I calculated the band gaps of 10 crystals that contain arsenic with WC in FLEUR, and the table below lists the results. The structures are not relaxed at this level. I took them from a PBEsol relaxation done beforehand. Unlike the other columns, the mean atomic mass is not computed but read off the formula.

| crystal | structure | mean atomic mass (u) | band gap (eV) |
|---|---|---|---|
| Al6AsP5 | P3m1 | 33 | 1.16 |
| Al3As2P | I-4m2 | 44 | 1.34 |
| ScAs | zinc blende | 60 | 1.48 |
| GaInAsN | P3m1 | 68 | 0.00 |
| GaInAsP | Pm | 73 | 0.21 |
| AlGa2InAs4 | P-42m | 73 | 0.38 |
| BaFe2As2 | I4/mmm | 80 | 0.00 |
| NbAs2 | C2/m | 81 | 0.00 |
| NbAs | I4_1md | 84 | 0.00 |
| Hg2AsI | P3m1 | 151 | 0.00 |

Averaged over the 3 crystals that contain aluminium, the band gap is 0.96 eV. For the rest it is 0.24 eV. On the whole the band gap falls as the mean atomic mass rises, with some exceptions. One exception is ScAs: its mean atomic mass is higher than that of Al6AsP5 (60 u against 33 u), yet its band gap is larger (1.48 eV against 1.16 eV). Band gaps from WC are usually smaller than measured ones.